The following table gives calculated values for the band gap, mean nearest-neighbour distance, effective electron mass and formation energy of 9 crystals of space group P4/mmm that contain oxygen. All values come from PBE calculations performed in VASP.

| crystal | band gap (eV) | mean nearest-neighbour distance (Å) | electron mass (mₑ) | formation energy (eV/atom) |
|---|---|---|---|---|
| Ca2TiSiO6 | 2.187 | 1.9831 | 1.003 | -2.971 |
| ZrSiGe2O6 | 0.985 | 2.0109 | 0.230 | -1.843 |
| Mg2TiSnO6 | 0.881 | 2.0812 | 0.283 | -1.984 |
| BaCaTi2O6 | 1.774 | 2.1224 | 0.587 | -3.092 |
| Sr2GaAgO4 | 1.380 | 2.1459 | 0.272 | -1.980 |
| La2ScInO6 | 2.511 | 2.2168 | 1.126 | -2.773 |
| BaCaHf2O6 | 3.601 | 2.2447 | 0.489 | -3.317 |
| BaCaZr2O6 | 3.227 | 2.2505 | 0.512 | -3.224 |
| Ce3SnO8 | 1.052 | 2.3236 | 0.482 | -2.893 |

The effective electron mass is largest for La2ScInO6, with 1.126 mₑ, and smallest for ZrSiGe2O6, with 0.230 mₑ. A larger band gap is usually accompanied by a larger effective electron mass in this table. Not every crystal fits. BaCaHf2O6 has a larger band gap than Ca2TiSiO6 (3.601 eV against 2.187 eV), but a smaller effective electron mass (0.489 mₑ against 1.003 mₑ). Such calculations leave open whether every crystal listed can be made. Some exist only on paper.